# Results for point defects in crystals that contain antimony: maximum shift of a host atom and defect formation energy

The 13 point defects in crystals that contain antimony in the table below were calculated with MACE-MPA-0 in MACE 0.3.16, and for each we give the maximum shift of a host atom and defect formation energy.

| crystal | crystal structure | defect | max. shift of a host atom (Å) | defect formation energy (eV) |
|---|---|---|---|---|
| BiSbTe3 | – | Bi-on-Te antisite (next to 3 Bi and 3 Sb), sheet, cell of 20 atoms | 0.1 | 1.000 |
| In3Bi2Sb | P3m1 | Bi-on-Sb antisite, cell of 24 atoms | 0.1 | 0.264 |
| ScSb | rock salt | Sb vacancy, cell of 31 atoms | 0.1 | 2.663 |
| GaIn3Sb2As2 | P-4m2 | Ga-on-In antisite (next to 4 As), cell of 32 atoms | 0.1 | -0.012 |
| Ga6SbAs5 | Cm | Cu interstitial, cell of 25 atoms | 0.2 | 1.121 |
| Al2Ga3InSb6 | Cm | Sb-on-Ga antisite (site 2 of 2), cell of 36 atoms | 0.2 | 1.036 |
| BaZnSnSb2 | Cmc2_1 | Sn-on-Zn antisite, cell of 30 atoms | 0.2 | 0.332 |
| La2CdNiSb4 | P-4m2 | Ni-on-Sb antisite (site 2 of 3), cell of 32 atoms | 0.4 | 1.384 |
| Al5GaSb6 | Cm | Sb vacancy (site 4 of 6), cell of 35 atoms | 0.7 | 3.038 |
| SbAs | R3m | C interstitial, cell of 33 atoms | 0.8 | 3.054 |
| Al4Sb3As | P-43m | As interstitial, cell of 33 atoms | 1.2 | 1.899 |
| SrSb2O6 | P-31m | Sb interstitial, cell of 28 atoms | 2.0 | 2.793 |
| Zr4GeSb7 | Pm | Sb interstitial, cell of 25 atoms | 2.2 | 4.410 |

Crystals with a larger maximum shift of a host atom tend to have a higher defect formation energy as well, though not necessarily without exceptions. The Sb-on-Ga antisite in Al2Ga3InSb6 and the Sb vacancy in ScSb run against this pattern. The Sb-on-Ga antisite in Al2Ga3InSb6 has the larger maximum shift of a host atom (0.2 Å vs. 0.1 Å), and still its defect formation energy, 1.036 eV, is lower than the 2.663 eV found for the Sb vacancy in ScSb. The 3 crystals that contain indium have a mean maximum shift of a host atom of 0.1 Å, compared with 0.8 Å for the rest. The energies below are for neutral defects, where atoms are exchanged with the pure elements.